### Calculated effective electron mass and band gap of crystals that contain sulfur

For this part of the work we calculated the effective electron mass and band gap of 6 crystals that contain sulfur, using PBEsol as implemented in GPAW, and the results are collected in the table below. The mean atomic mass depends only on the formula, so it is not an outcome of the calculations.

```
crystal	structure	electron mass (mₑ)	band gap (eV)	mean atomic mass (u)
Cd4HgS5	Imm2	0.083	0.6	81.05
Mg3Hg3SeS5	P31m	0.101	0.7	76.16
KCuS2	Cmcm	0.633	0.7	41.69
Zn2Cd4Se3S3	Pm	0.090	0.8	76.12
ZnCd2S3	C2	0.130	1.2	64.40
Mg4Te2SeS	P1	0.201	1.8	57.93
```

The effective electron mass ranges from 0.083 mₑ for Cd4HgS5 up to 0.633 mₑ for KCuS2. In most cases, the crystals whose effective electron mass is larger are those whose mean atomic mass is lower. The comparison between Mg3Hg3SeS5 and Zn2Cd4Se3S3 runs the other way. Although the effective electron mass of Mg3Hg3SeS5 is larger, at 0.101 mₑ against 0.090 mₑ, its mean atomic mass is higher, at 76.16 u against 76.12 u. The mean effective electron mass of the 3 crystals that contain cadmium is 0.101 mₑ. The crystals that remain have a mean effective electron mass of 0.312 mₑ.

Band gaps from PBEsol are, as a rule, smaller than the measured ones.